**Maximum atomic spin moment and formation energy of crystals that contain lithium**

Listed: maximum atomic spin moment and formation energy of 10 crystals that contain lithium, computed with PBE+U in VASP. No calculation was needed for the mean atomic mass, which follows directly from the formula.

```
crystal	max. spin moment of an atom (μB)	formation energy (eV/atom)	mean atomic mass (u)
LiVC2O6 (R-3)	1.9	-2.15	17.79
Li3Cr2FeO6 (C2/m)	4.3	-2.26	23.05
CaLiFeF6 (P-31c)	4.4	-3.34	24.09
Li4VSbO6 (C2/c)	1.9	-2.33	24.70
LiV6O15F (Amm2)	0.0	-2.23	24.85
LiMn3CrO8 (R3m)	3.2	-2.03	27.06
Li3EuAl8 (Cmmm)	6.7	-0.10	32.39
Li3Cr2AuO6 (C2/m)	3.0	-1.86	34.81
LiTaNiO4 (C2)	1.8	-2.51	44.37
LiTl2FeF6 (Fm-3m)	4.4	-2.54	58.55
```

Knowing the maximum atomic spin moment of a crystal here says little about its mean atomic mass.